## Crystals of four elements: computed mean nearest-neighbour distance, minimum optical phonon frequency and Young's modulus

The table lists the mean nearest-neighbour distance, minimum optical phonon frequency and Young's modulus of 9 crystals of four elements, which we calculate with MACE-MPA-0 in MACE. Unlike the other columns, the mean atomic mass results from the formula alone.

```
crystal      structure  mean nearest-neighbour distance (Å)  mean atomic mass (u)  min. optical phonon at Γ (cm⁻¹)  Young's modulus (GPa)
HfTiNb2Si8        Amm2                                 2.52                 53.07                              104                 238.22
Co2Ni2PdPt3       P4mm                                 2.64                115.86                               56                 237.95
HfRuPb2O6       P4/mmm                                 2.19                 79.00                              −92                 185.06
Ni7IrSi6Ge2         Pm                                 2.32                 57.30                               81                 182.71
Sc2TiFeO6         Amm2                                 1.90                 28.96                               85                  66.73
Bi4SbIO4          C2/m                                 2.51                114.86                               27                  66.55
Zn4Te2SeS         P3m1                                 2.51                 78.47                               31                  53.53
ZnCdSeS           Pmm2                                 2.47                 72.21                               57                  52.31
Li2ZnSnS4       Pmn2_1                                 2.39                 40.78                               57                  49.61
```

The minimum optical phonon frequency spans from −92 cm⁻¹ for HfRuPb2O6 to 104 cm⁻¹ for HfTiNb2Si8. Sorting by mean atomic mass, we find that the minimum optical phonon frequency mostly falls as the mean atomic mass rises. Co2Ni2PdPt3 departs from this tendency. Its mean atomic mass is higher than that of HfRuPb2O6 (115.86 u against 79.00 u), but its minimum optical phonon frequency is higher (56 cm⁻¹ against −92 cm⁻¹). Close values of the mean atomic mass (79.00 u for HfRuPb2O6, 78.47 u for Zn4Te2SeS) do not bring close values of the minimum optical phonon frequency, which are −92 cm⁻¹ and 31 cm⁻¹.

We list imaginary phonon frequencies as negative numbers. Any negative entry therefore means that the structure is unstable in the given form.